Calculated density of states near the Fermi level and outward shift of the neighbours for cobalt vacancies in crystals that contain cobalt

Calculated with PBEsol in the unnamed plane-wave code: density of states near the Fermi level and outward shift of the neighbours of 20 cobalt vacancies in crystals that contain cobalt.

| crystal | crystal structure | defect | DOS within 0.4 eV of the Fermi level (states/eV per atom) | mean outward shift of neighbours (Å) |
|---|---|---|---|---|
| CoS2 | Pa-3 | Co vacancy, cell of 23 atoms | 0.542 | 0.034 |
| CoSn2 | I4/mcm | Co vacancy, cell of 23 atoms | 0.560 | 0.004 |
| Co5Ni4 | I4/mmm | Co vacancy (next to 8 Co and 4 Ni), cell of 26 atoms | 1.132 | -0.004 |
| Co3Ir | P-6m2 | Co vacancy (next to 12 Co), cell of 35 atoms | 1.202 | -0.009 |
| CoCuSn2 | P-3m1 | Co vacancy, cell of 35 atoms | 0.616 | -0.011 |
| TaNbCo6 | P-6m2 | Co vacancy (site 2 of 2), cell of 23 atoms | 1.173 | -0.012 |
| TaCo3 | Cu3Au type | Co vacancy, cell of 31 atoms | 1.099 | -0.014 |
| TiCo6Mo | P-6m2 | Co vacancy (site 1 of 2), cell of 23 atoms | 1.202 | -0.014 |
| FeCo2Pt | Pmmm | Co vacancy, cell of 31 atoms | 1.126 | -0.021 |
| Mn2Co2N | Cmmm | Co vacancy, cell of 24 atoms | 0.875 | -0.027 |
| CrCo3Si4 | R3 | Co vacancy, cell of 31 atoms | 0.750 | -0.037 |
| LiCo2 | P6_3/mmc | Co vacancy (site 1 of 2), cell of 35 atoms | 0.986 | -0.052 |
| Co2NiSi6 | I4/mmm | Co vacancy, cell of 35 atoms | 0.222 | -0.053 |
| Hf4Co7Ge6 | Im-3m | Co vacancy (4-fold site), cell of 33 atoms | 0.529 | -0.075 |
| ThCoSi3 | I4mm | Co vacancy, cell of 24 atoms | 0.422 | -0.084 |
| Mn2Fe2Co | I4mm | Co vacancy, cell of 24 atoms | 1.201 | -0.096 |
| TiTa2NbCo8 | P3m1 | Co vacancy (site 3 of 4), cell of 35 atoms | 1.399 | -0.098 |
| AlCoAg | I4mm | Co vacancy, cell of 26 atoms | 0.628 | -0.101 |
| Fe4Co3Pd | Im-3m | Co vacancy, cell of 31 atoms | 0.894 | -0.115 |
| CaZrCo4Si4 | C2/m | Co vacancy (site 1 of 2), cell of 29 atoms | 0.582 | -0.191 |

Sorting by density of states near the Fermi level does not bring out any clear order in outward shift of the neighbours.